# Table of mean nearest-neighbour distance and density for crystals that contain germanium

I ran MACE-MPA-0 calculations in MACE for 15 crystals that contain germanium and collected their mean nearest-neighbour distance and density in the table below. Mean atomic mass is fixed by the formula, so it is not a result of these calculations.

\begin{tabular}{lrrrr}
\hline
crystal & structure & mean nearest-neighbour distance (Å) & mean atomic mass (u) & density (g/cm³) \\
\hline
PtGe & P2\_13 & 2.590 & 133.86 & 13.40 \\
ScGeSbTe4 & I-4m2 & 2.951 & 107.11 & 5.73 \\
ZrGeTe & P4/nmm & 2.857 & 97.15 & 7.47 \\
ZnCu2GeTe4 & I-42m & 2.614 & 96.94 & 5.67 \\
Ge2SnSe3 & Cm & 2.735 & 83.48 & 5.50 \\
LuCo2SiGe & I4mm & 2.419 & 78.71 & 8.80 \\
Si5GeSn2 & P3m1 & 2.474 & 56.31 & 3.84 \\
Zn2Ge2AsP3 & C2 & 2.375 & 55.48 & 4.34 \\
Hf2TiGeO8 & P2 & 1.945 & 50.46 & 6.59 \\
Si2GeSn2C3 & Fmm2 & 2.058 & 50.28 & 5.32 \\
WGeO5 & I4mm & 1.827 & 48.07 & 4.78 \\
GeSnO4 & P-4m2 & 1.938 & 42.56 & 6.38 \\
Si2GeC & P-4m2 & 2.047 & 35.20 & 3.93 \\
Ca2GeO4 & P-3m1 & 1.898 & 30.97 & 3.58 \\
GeC2O6 & C2 & 1.429 & 21.41 & 3.70 \\
\hline
\end{tabular}

Of all entries, ScGeSbTe4 shows the largest mean nearest-neighbour distance (2.951 Å), while GeC2O6 shows the smallest mean nearest-neighbour distance (1.429 Å). I see a tendency for the mean atomic mass to follow the mean nearest-neighbour distance: where the mean nearest-neighbour distance is larger, the mean atomic mass is mostly higher too. One exception is ZrGeTe: its mean nearest-neighbour distance is larger than that of PtGe (2.857 Å against 2.590 Å), yet its mean atomic mass is lower (97.15 u against 133.86 u).